Point defects in crystals that contain oxygen and their calculated maximum gap near the Fermi level, maximum atomic spin moment, substitution energy and distance to the site's neighbours

The table lists the maximum gap near the Fermi level, maximum atomic spin moment, substitution energy and distance to the site's neighbours of 14 point defects in crystals that contain oxygen. All values were calculated with r2SCAN+rVV10 in the unnamed code.

| crystal | crystal structure | defect | max. gap near the Fermi level (eV) | max. spin moment of an atom (μB) | substitution energy (eV) | mean distance to neighbours (Å) |
|---|---|---|---|---|---|---|
| GeO2 | rutile | Co-doped, cell of 24 atoms | 0.549 | 0.8 | 2.526 | 1.868 |
| GaInO3 | P6_3/mmc | Co-doped, cell of 40 atoms | 0.652 | 3.0 | 3.072 | 1.941 |
| Zn2GaNO2 | Cmc2_1 | Cd-doped, cell of 36 atoms | 0.772 | 0.3 | 3.990 | 2.157 |
| CuSiO3 | Pmma | Fe-doped, cell of 40 atoms | 0.791 | 3.6 | -0.774 | 1.950 |
| BaCu2O2 | I4_1/amd | Co-doped, cell of 30 atoms | 0.993 | 1.8 | 0.317 | 1.806 |
| MnSnO3 | R-3 | Cr-doped, cell of 40 atoms | 1.072 | 4.1 | -0.935 | 2.002 |
| Ta2O5 | Cmmm | Cr-doped, cell of 28 atoms | 1.191 | 0.9 | 5.016 | 1.878 |
| LiLa2FeO6 | R-3 | Sc-doped, cell of 40 atoms | 1.260 | 2.4 | 1.647 | 2.466 |
| BaLa2PdO5 | P4/mbm | Fe-doped, cell of 36 atoms | 1.336 | 3.4 | -0.905 | 1.958 |
| WO3 | P4/nmm | Y-doped, cell of 32 atoms | 1.461 | 1.2 | 3.736 | 2.154 |
| LaNbO4 | I4_1/a | Ru-doped, cell of 48 atoms | 1.493 | 0.5 | 8.081 | 1.831 |
| YCuO2 | R-3m | P-doped, cell of 52 atoms | 2.032 | 0.2 | 6.133 | 2.000 |
| ZnAl2O4 | spinel | Co-doped, cell of 28 atoms | 2.445 | 2.5 | 1.258 | 1.948 |
| LuScAl2O6 | P-3m1 | F-doped, cell of 30 atoms | 4.511 | 0.2 | 1.885 | 1.883 |

Where the substitution energy is higher, the maximum atomic spin moment is usually smaller. Cr-doped Ta2O5 and F-doped LuScAl2O6 go against this tendency. The substitution energy of Cr-doped Ta2O5 is higher, at 5.016 eV against 1.885 eV. Yet its maximum atomic spin moment is larger, at 0.9 μB against 0.2 μB. The defect energies are for neutral defects. The atoms involved are exchanged with the pure elements.